Maximum shift of a host atom and defect formation energy of point defects in crystals that contain magnesium

Given below: maximum shift of a host atom and defect formation energy of 18 point defects in crystals that contain magnesium. All values were calculated with PET-OMat-S, using UPET 0.3.1.

```
crystal       crystal structure                                                                   defect  max. shift of a host atom (Å)  defect formation energy (eV)
Mg2SeS                       Cm                         Se-on-S antisite (site 1 of 3), cell of 36 atoms                          0.107                          0.35
Na2MgPb                P6_3/mmc                                        Pb interstitial, cell of 33 atoms                          0.517                          0.40
MgAg2                      Cmcm                                      Ag-on-Mg antisite, cell of 36 atoms                          0.075                          0.81
Mg3Sb2                     C2/m    Sb vacancy, −2% biaxial strain in the (10-10) plane, cell of 29 atoms                          0.564                          1.11
Na2MgZnAs2                P-4m2  H interstitial, −2% biaxial strain in the (001) plane, cell of 25 atoms                          0.245                          1.14
Mg2Cd3Hg3Se8               P222                                        Se interstitial, cell of 33 atoms                          1.057                          1.21
Mg3MnTe4                  P-4m2                                             Mn vacancy, cell of 31 atoms                          0.126                          1.36
MgCuSi                    P-62m                                             Mg vacancy, cell of 26 atoms                          0.286                          1.38
LaMg2               cubic Laves                                        Mg interstitial, cell of 25 atoms                          1.281                          1.56
MgCuP                      Pnma                                       Cu-on-P antisite, cell of 24 atoms                          0.140                          1.82
MgNi4S8                    R-3m                               Ni vacancy (site 2 of 2), cell of 25 atoms                          0.117                          1.89
Mg2Si              antifluorite                                      Mg-on-Si antisite, cell of 24 atoms                          0.077                          2.54
MgCdSe2                     R3m                                      Se-on-Mg antisite, cell of 28 atoms                          0.171                          3.95
LiMgH3                      R3c                                             Mg vacancy, cell of 69 atoms                          0.466                          4.06
MgZnCd2S2O2                Amm2                                             Cd vacancy, cell of 31 atoms                          0.674                          4.38
MgZnCd2S4                  P3m1                                             Mg vacancy, cell of 31 atoms                          0.098                          5.41
Mg2ZnCdO4                  P3m1                               Mg vacancy (site 2 of 2), cell of 31 atoms                          0.281                          8.12
MgSiO3                      R3c                                             Si vacancy, cell of 39 atoms                          0.266                         12.23
```

- There is no clear relation between the maximum shift of a host atom and the defect formation energy of these crystals.
- The 3 crystals that contain oxygen have a mean defect formation energy of 8.24 eV, the others one of 1.93 eV.
- Range of the defect formation energy: from 0.35 eV for the Se-on-S antisite in Mg2SeS to 12.23 eV for the Si vacancy in MgSiO3.